Listed below are 15 crystals that contain phosphorus together with their effective hole mass, minimum direct gap and shear modulus. Each value comes from a calculation with PBEsol in VASP.

| crystal | hole mass (mₑ) | minimum direct gap (eV) | shear modulus (GPa) |
|---|---|---|---|
| Ga5SbAs2P2 (Imm2) | 0.10 | 0.433 | 42.93 |
| Al4SbAs2P (P3m1) | 0.27 | 0.461 | 35.73 |
| B3P2N (P3m1) | 0.31 | 0.994 | 153.94 |
| AlIn3P4 (P3m1) | 0.22 | 1.042 | 34.06 |
| AlGa5As4P2 (Pmm2) | 0.15 | 1.044 | 45.58 |
| Ga4AsP3 (P-43m) | 0.18 | 1.153 | 50.56 |
| Al2InAs2P (I-4m2) | 0.20 | 1.179 | 35.74 |
| Ca4SbPO (I4mm) | 0.33 | 1.215 | 38.28 |
| AlGa5As3P3 (Pmm2) | 0.17 | 1.252 | 47.10 |
| Al5BiP4 (I-4) | 0.32 | 1.359 | 40.15 |
| Al3In2AsP4 (Imm2) | 0.38 | 1.383 | 38.60 |
| Al5InAs3P3 (Cm) | 0.24 | 1.569 | 39.89 |
| Al4GaAs2P3 (R3m) | 0.26 | 1.616 | 44.09 |
| ZnAgPS4 (I-4) | 0.72 | 2.382 | 17.68 |
| Li2TaPO6 (R3) | 2.26 | 4.034 | 136.03 |

The highest shear modulus in the table belongs to B3P2N (153.94 GPa), and the lowest belongs to ZnAgPS4 (17.68 GPa). In this table, the shear modulus and the effective hole mass show no clear relation to each other.